## Table of electron affinity, ionisation energy and band gap for films with (11-20) faces

Listed below are 8 films with (11-20) faces with their electron affinity, ionisation energy and band gap, as obtained from rVV10 calculations in Quantum ESPRESSO. Relaxed structures from PBEsol served as input for the calculations reported here.

| crystal | crystal structure | film | electron affinity (eV) | ionisation energy (eV) | band gap (eV) |
|---|---|---|---|---|---|
| MgSe(11-20) | wurtzite | 10.5 Å | 3.647 | 6.3 | 2.679 |
| Cd2SeS(11-20) | P3m1 | 8.4 Å | 4.450 | 6.0 | 1.591 |
| B2PN(11-20) | R3m | 7.2 Å | 4.868 | 5.1 | 0.281 |
| LiCuBrCl(11-20) | P3m1 | 15.5 Å | 3.325 | 5.1 | 1.807 |
| HgCdTe2(11-20) | R3m | 9.2 Å | 4.245 | 5.1 | 0.840 |
| Al2CS(11-20) | R3m | 6.9 Å | 3.815 | 5.0 | 1.160 |
| Ga2SbAs(11-20) | R3m | 8.3 Å | 4.148 | 4.8 | 0.679 |
| SnPbSeS(11-20) | R3m | 6.3 Å | 4.136 | 4.4 | 0.243 |

Crystals with a larger band gap tend to have a higher ionisation energy as well. One deviation is found for Al2CS(11-20) and B2PN(11-20). The band gap is 1.160 eV for Al2CS(11-20) and 0.281 eV for B2PN(11-20), while the ionisation energy is 5.0 eV and 5.1 eV, so the ionisation energy of Al2CS(11-20) is lower despite its larger band gap. At the upper end of the range of band gap lies MgSe(11-20) with 2.679 eV. At the lower end lies SnPbSeS(11-20) with 0.243 eV.